Point defects in crystals that contain germanium: substitution energy and density of states near the Fermi level

16 point defects in crystals that contain germanium are listed below with their substitution energy and density of states near the Fermi level. All values were calculated with PBE in GPAW 26.7.0.

| crystal | crystal structure | defect | substitution energy (eV) | DOS within 0.4 eV of the Fermi level (states/eV per atom) |
|---|---|---|---|---|
| Si4GeC3 | P-43m | As-doped, cell of 32 atoms | −1.438 | 0.05 |
| TiNbGe4 | Amm2 | Sc-doped, cell of 30 atoms | −0.657 | 0.48 |
| GePb | zinc blende | P-doped, cell of 32 atoms | 0.101 | 0.18 |
| Ge2Sn | P3m1 | Si-doped, cell of 24 atoms | 0.210 | 0.09 |
| CaAl2Ge2 | P-3m1 | Zn-doped, cell of 30 atoms | 0.223 | 0.14 |
| SiGe | Iba2 | Sn-doped, cell of 32 atoms | 0.247 | 0.16 |
| MoSiGe | I4mm | As-doped, cell of 27 atoms | 0.322 | 0.21 |
| NaAlGe | P4/nmm | Bi-doped, cell of 24 atoms | 0.393 | 0.18 |
| CaLi4CdGe2 | R-3m | In-doped, cell of 32 atoms | 0.511 | 0.25 |
| SiGe6C | P3m1 | Sn-doped, cell of 32 atoms | 0.664 | 0.12 |
| Si2Ge3Sn | P3m1 | Sb-doped, cell of 24 atoms | 0.672 | 0.16 |
| Ge | Ia-3 | B-doped, cell of 32 atoms | 0.961 | 0.19 |
| Si3Ge3C2 | P3m1 | Sb-doped, cell of 32 atoms | 1.211 | 0.19 |
| Si4Ge3C | P-43m | Bi-doped, cell of 32 atoms | 1.308 | 0.16 |
| SiGe4C5 | Cm | Bi-doped, cell of 30 atoms | 2.751 | 0.11 |
| Si3GeC2 | I-4m2 | Bi-doped, cell of 30 atoms | 3.524 | 0.24 |

For Sc-doped TiNbGe4 the density of states near the Fermi level is 0.48 states/eV per atom, the highest density of states near the Fermi level listed. For As-doped Si4GeC3 it is 0.05 states/eV per atom, the lowest density of states near the Fermi level listed. Across these crystals, the substitution energy does not follow the density of states near the Fermi level in any clear way. Defect energies are for neutral defects and for atoms exchanged with the pure elements.